The table below gives the distance to the site's neighbours and density of states near the Fermi level of 20 point defects in crystals that contain zirconium, calculated with r2SCAN in VASP 6.6.1.

```
crystal,crystal structure,defect,mean distance to neighbours (Å),DOS within 0.4 eV of the Fermi level (states/eV per atom)
Zr2TaNbN4,Pmm2,12.5% Sc,2.276,0.331
ZrAl3,I4/mmm,25% Hf,2.890,0.268
Zr4Ti4N5,P-4m2,"V-doped, cell of 26 atoms",2.192,0.511
ZrHf4N5,I4/mmm,12.5% Sn,2.300,0.301
ZrTiSn2,Pmn2_1,"Pb-doped, cell of 32 atoms",3.063,0.502
Zr2Al4C5,R-3m,8.33% In,2.242,0.148
ZrAs,P6_3/mmc,25% P,2.599,0.316
ZrTiN2,P-6m2,11.1% Ta,2.194,0.324
ZrTiSi2,Pmn2_1,25% Ta,2.662,0.362
ZrTiCN,R3m,"B-doped, cell of 28 atoms",2.266,0.283
Zr2HfCN2,P3m1,12.5% S,2.499,0.257
ZrPt2Te3Se3,–,"16.7% Sb, sheet",2.783,0.213
Zr3O,R-3c,"Cl-doped, cell of 32 atoms",2.458,0.579
Zr2InC,P6_3/mmc,"Sn-doped, cell of 32 atoms",3.264,0.282
Zr2Rh,I4/mcm,"Au-doped, cell of 24 atoms",2.857,1.180
Sr2ZrRuO6,I4/m,8.33% F,2.154,0.201
Zr3CN2,P-6m2,5.56% Mo,2.256,0.248
ZrTiSi4,P2_1/m,"Ta-doped, cell of 24 atoms",2.744,0.285
ZrHfC2,P4/mmm,"P-doped, cell of 32 atoms",2.470,0.140
Zr5C2N3,R-3m,25% P,2.614,0.279
```

The distance to the site's neighbours does not follow the density of states near the Fermi level in any clear way here. The 8 crystals that contain nitrogen have a mean distance to the site's neighbours of 2.325 Å, the others one of 2.682 Å.